Listed here are 14 films with (010) faces with their mean nearest-neighbour distance and surface energy. The values were calculated with MACE-MPA-0, using MACE 0.3.16.

```
crystal,crystal structure,film,mean nearest-neighbour distance (Å),surface energy (J/m²)
Hg(010),bcc,11.3 Å,3.3790,0.1
TiAl6W(010),C2/m,3.8 Å,2.6276,1.9
ZrSi(010),Cmcm,10.0 Å,2.5982,1.9
TaNbAsP(010),Pc,14.3 Å,2.5155,1.6
PdPtSi2(010),P2_1/m,7.1 Å,2.4105,1.4
Al2AsP(010),Pmc2_1,20.4 Å,2.3948,0.6
NiPdSiGe(010),Pmc2_1,17.7 Å,2.3756,1.4
VMnBe(010),Ama2,11.6 Å,2.3178,2.6
FeNiB(010),Ima2,7.5 Å,2.0403,3.0
MgZn4CdO6(010),Cm,10.0 Å,1.9751,0.8
GaIn3N4(010),Cm,3.4 Å,1.9700,1.0
InAlN2(010),Pmc2_1,5.8 Å,1.9394,1.4
Y2HfGeO7(010),Cm,4.6 Å,1.9237,1.3
SiC(010),Cm,4.2 Å,1.6790,1.3
```

The surface energy is highest for FeNiB(010) and lowest for Hg(010), the two values being 3.0 J/m² and 0.1 J/m². Sorting the crystals by surface energy leaves the mean nearest-neighbour distance without any clear pattern.